**Table of computed elastic constant C44, mean nearest-neighbour distance, density of states near the Fermi level and density for elemental crystals**

This table gives calculated values of the elastic constant C44, mean nearest-neighbour distance, density of states near the Fermi level and density for 6 elemental crystals. The calculations used PBEsol+SOC and were carried out in VASP.

```
crystal  structure  C44 (GPa)  mean nearest-neighbour distance (Å)  DOS within 0.2 eV of the Fermi level (states/eV per atom)  density (g/cm³)
Ag             bcc       71.8                               2.7916                                                       0.28           10.695
Li             bcc       10.8                               2.9842                                                       0.48            0.563
Li             fcc       11.7                               3.0501                                                       0.50            0.574
Mg             bcc       32.3                               3.0764                                                       0.42            1.801
Pb             fcc       18.2                               3.4898                                                       0.51           11.448
Na             bcc        6.3                               3.6116                                                       0.46            1.053
```

Crystals with a higher elastic constant C44 generally have a higher density as well, although the relation is not strict. Ag and Pb do not follow the tendency. The elastic constant C44 is 71.8 GPa for Ag and 18.2 GPa for Pb, so higher for Ag, while the density of Ag (10.695 g/cm³) is lower than that of Pb (11.448 g/cm³). Among the crystals in the table, Ag has the highest elastic constant C44, at 71.8 GPa, and Na has the lowest elastic constant C44, at 6.3 GPa.